Each row of the table is one of 8 crystals of three elements. The columns give the density of states near the Fermi level, mean nearest-neighbour distance and Fermi velocity. All entries were obtained with PBE in VASP 6.6.1.

| crystal | DOS within 0.2 eV of the Fermi level (states/eV per atom) | mean nearest-neighbour distance (Å) | mean Fermi velocity (×10⁵ m/s) |
|---|---|---|---|
| AlCoNi (I4mm) | 1.417 | 2.46 | 1.82 |
| TaRu2Sn (Heusler) | 1.196 | 2.77 | 2.00 |
| MnCo2Pt (Pmm2) | 1.361 | 2.51 | 2.00 |
| FeNi2Ge (P4/mmm) | 0.755 | 2.54 | 2.21 |
| TiTaAl2 (P2/m) | 0.899 | 2.84 | 2.84 |
| GaSbP2 (P-4m2) | 0.452 | 2.48 | 5.12 |
| ScGa2Ru (Heusler) | 0.442 | 2.73 | 5.22 |
| Zr2CO (R-3m) | 0.300 | 2.31 | 6.38 |

No clear tendency links the mean nearest-neighbour distance to the density of states near the Fermi level here. Sorted by mean nearest-neighbour distance, the table starts with Zr2CO at 2.31 Å. It ends with TiTaAl2 at 2.84 Å. The mean nearest-neighbour distance is almost equal for AlCoNi and GaSbP2, at 2.46 Å and 2.48 Å. The density of states near the Fermi level is not. It is 1.417 states/eV per atom for AlCoNi and 0.452 states/eV per atom for GaSbP2.